Results for crystals that contain gold: density, bulk modulus and shear modulus

We calculated density, bulk modulus and shear modulus for 6 crystals that contain gold with rVV10 in the unnamed plane-wave code, and the results are collected in the table below.

```
crystal,structure,density (g/cm³),bulk modulus (GPa),shear modulus (GPa)
MnAu,CsCl type,12.42,112,31.8
MgAu,CsCl type,10.03,81,29.3
AuO2,Cmcm,9.24,49,26.5
ZnAu,CsCl type,13.15,111,16.4
LiAu,CsCl type,10.83,56,12.6
Au2C2SN2O,Pm,5.66,17,5.1
```

- The highest bulk modulus in the table belongs to MnAu, at 112 GPa, and the lowest to Au2C2SN2O, at 17 GPa.
- In most cases a higher bulk modulus goes along with a higher density.
- MnAu goes against this: its bulk modulus is higher than that of ZnAu (112 GPa against 111 GPa), yet its density is lower (12.42 g/cm³ against 13.15 g/cm³).